## Computed band gaps of crystals that contain magnesium

I ran PBE0@PBE calculations in GPAW for 17 crystals that contain magnesium, and the table gives the band gaps that came out of them. Before these calculations, I relaxed the crystal structures with PBE+D3(BJ). The mean atomic mass is given by the formula and does not depend on the calculations.

```
crystal   structure  band gap (eV)  mean atomic mass (u)
MgCl2     CdI2 type           7.68                 31.74
Mg2ZnCl6       C2/m           6.91                 36.30
MgCdS10        C2/m           2.25                 38.11
MgZnCl4        C2/m           6.67                 38.58
MgSnO2         P4mm           2.93                 43.75
MgHgS10        C2/m           1.54                 45.46
MgCdCl4        P2/c           6.11                 46.42
Mg2PI           R3m           2.58                 51.62
CaMgPI          R3m           3.38                 55.56
Mg2SnBr6       C2/m           4.08                 71.86
MgSbSe3         R-3           2.22                 76.60
Mg4AsI5      I4/mmm           2.49                 80.66
Mg4I5Br3         Cm           5.37                 80.95
Mg4I7Br        P3m1           5.17                 88.79
MgI2      CdI2 type           5.18                 92.70
MgCdI4         C2/m           3.89                107.39
MgPb3I8        P2/m           3.76                138.43
```

The band gap ranges from 1.54 eV for MgHgS10 to 7.68 eV for MgCl2. Knowing the band gap of a crystal in this table tells me little about its mean atomic mass. The mean band gap is 6.84 eV for the 4 crystals that contain chlorine and 3.45 eV for all other crystals here.